Calculated values of minimum direct gap and effective electron mass are given for 7 crystals that contain hafnium. All calculations were carried out in CP2K at the PBE level.

```
crystal	structure	minimum direct gap (eV)	electron mass (mₑ)
Zr2HfGeO8	I-4	4.208	1.245
Zr2HfSnO8	I-42m	3.698	0.770
ZrHfSnO6	P3m1	3.025	0.693
Zr2HfTiO8	Cm	3.005	0.986
Ba3HfO5	I4/mcm	2.624	0.406
Zr2HfSnO8	P-4m2	2.326	0.446
Cs2HfWCl6	P-3m1	0.585	0.117
```

Among the listed crystals, the minimum direct gap of Zr2HfGeO8 is largest and that of Cs2HfWCl6 is smallest, with 4.208 eV and 0.585 eV respectively. Crystals with a larger minimum direct gap tend to have a larger effective electron mass as well. Against this tendency, the effective electron mass of Zr2HfSnO8 (I-42m) (0.770 mₑ) is smaller than that of Zr2HfTiO8 (0.986 mₑ), even though the minimum direct gap of Zr2HfSnO8 (I-42m) (3.698 eV) is larger than that of Zr2HfTiO8 (3.005 eV).